Results for crystals of space group P-6 that contain phosphorus: elastic constant C13, Young's modulus and elastic constant C11

The table below lists the elastic constant C13, Young's modulus and elastic constant C11 of 14 crystals of space group P-6 that contain phosphorus. All values were calculated with PET-OMat-S in UPET 0.3.1.

```
crystal	C13 (GPa)	Young's modulus (GPa)	C11 (GPa)
Mn3Co3AsP2	108.4	209	271.46
Mn3Ru3AsP2	124.6	199	284.23
Ta2NbP3	116.0	102	180.23
Ta2VP3	103.5	98	167.66
Ca3Ag3AsP2	38.4	95	113.71
Ca3Ag3As2P	38.5	93	107.38
Ca3Ag3SbP2	35.8	83	100.76
Ca3Ag3BiP2	33.8	77	93.29
Ca3Ag3Sb2P	39.4	75	87.34
Mn3Pd3AsP2	59.2	70	144.85
Si3Ge3P8	41.2	62	85.90
Si3Sn3P8	32.0	53	72.96
Ca3Au3Sb2P	47.0	51	76.74
Mg3Hg3As2P	35.8	24	70.37
```

The highest Young's modulus in the table belongs to Mn3Co3AsP2, with 209 GPa. The lowest Young's modulus is that of Mg3Hg3As2P, with 24 GPa. As a rule, though with some deviations, the crystals whose elastic constant C11 is higher are also those whose Young's modulus is higher.

One deviation concerns Mn3Pd3AsP2 and Ca3Ag3SbP2. The elastic constant C11 is higher for Mn3Pd3AsP2, at 144.85 GPa against 100.76 GPa, but the Young's modulus of Mn3Pd3AsP2, 70 GPa, is lower than that of Ca3Ag3SbP2, 83 GPa. Descending one group of the periodic table in a single element gives the series Ca3Ag3AsP2 95 GPa, Ca3Ag3SbP2 83 GPa, Ca3Ag3BiP2 77 GPa, along which the Young's modulus decreases throughout.